Crystals of two elements: maximum atomic spin moment and Fermi velocity

We report the maximum atomic spin moment and Fermi velocity of 10 crystals of two elements, calculated at the PBE level with VASP.

| crystal | max. spin moment of an atom (μB) | mean Fermi velocity (×10⁵ m/s) |
|---|---|---|
| VSi (zinc blende) | 0.57 | 1.95 |
| Co2W (CdI2 type) | 0.61 | 2.31 |
| Ni3Ir (R-3m) | 0.67 | 2.31 |
| CoCu (R-3m) | 1.60 | 3.52 |
| FeSn2 (P4/mmm) | 1.79 | 2.91 |
| FeNi3 (Pmmm) | 2.75 | 2.59 |
| Fe2Ni (antifluorite) | 2.81 | 2.58 |
| FeAu3 (C2/m) | 3.04 | 3.83 |
| EuO (rock salt) | 6.57 | 1.36 |
| GdBi (rock salt) | 6.77 | 2.51 |

In this set, maximum atomic spin moment and Fermi velocity appear unrelated. Across the set, maximum atomic spin moment spans 0.57 μB (VSi) to 6.77 μB (GdBi).